## Calculated gap between filled and empty levels, defect formation energy and maximum shift of a host atom of point defects in crystals that contain hydrogen

Each of the 9 point defects in crystals that contain hydrogen below appears with its gap between filled and empty levels, defect formation energy and maximum shift of a host atom, computed with rev-vdW-DF2 in VASP 6.6.1.

```
crystal	crystal structure	defect	gap between filled and empty levels (eV)	defect formation energy (eV)	max. shift of a host atom (Å)
CdH2O2	P-3m1	Cd vacancy, cell of 29 atoms	0.00	5.523	0.6
H6C6Br3N	P2_1/m	C vacancy (site 6 of 6), cell of 31 atoms	0.37	3.842	0.9
NiH2O2	P-3m1	O vacancy, +0.75% biaxial strain in the (0001) plane, cell of 44 atoms	0.50	3.399	1.1
ZnCdH4O4	P2/m	O vacancy (1-fold site), cell of 29 atoms	2.56	3.364	1.1
AlHO2	Cmc2_1	H vacancy, cell of 31 atoms	0.00	2.994	0.2
As3H5O10	P-1	O vacancy (site 2 of 5), cell of 35 atoms	3.27	2.794	1.0
Mg3H4O5	P-3m1	H vacancy (site 1 of 2), cell of 47 atoms	0.00	2.689	0.4
MnH2O2	C2/m	H interstitial, cell of 31 atoms	0.00	2.211	0.8
Mg2H2O3	P-3m1	O interstitial, cell of 29 atoms	4.11	1.326	1.0
```

Crystals with a larger gap between filled and empty levels mostly have a larger maximum shift of a host atom as well. Compared with the O vacancy in NiH2O2, the O vacancy in As3H5O10 has the larger gap between filled and empty levels (3.27 eV against 0.50 eV), but its maximum shift of a host atom, 1.0 Å, is smaller than the 1.1 Å of the O vacancy in NiH2O2. A further exception is found for the O interstitial in Mg2H2O3 and the O vacancy in ZnCdH4O4: the O interstitial in Mg2H2O3 has the larger gap between filled and empty levels (4.11 eV against 2.56 eV), yet its maximum shift of a host atom is smaller, at 1.0 Å compared with 1.1 Å for the O vacancy in ZnCdH4O4. Each defect is neutral, and its energy is given for atoms exchanged with the pure elements.